**Band gaps of crystals that contain hydrogen**

The table lists the band gaps of 9 crystals that contain hydrogen, calculated with LDA in the unnamed plane-wave code. The column for mean atomic mass comes from the formula, not from the calculations. Measured band gaps are usually larger than those calculated with LDA.

```
crystal,structure,mean atomic mass (u),band gap (eV)
ZrH2,I4/mmm,31,0.0
LiH,rock salt,4,2.5
HCl,I4/mmm,18,2.6
NaH,R-3m,12,3.1
NaH,zinc blende,12,3.3
NaOH,Pbcm,13,3.7
RbOH,Cmc2_1,34,3.8
LiBH4,P6_3mc,4,6.4
AlOOH,Pmn2_1,15,6.4
```

Knowing the mean atomic mass of a crystal in this table tells little about its band gap.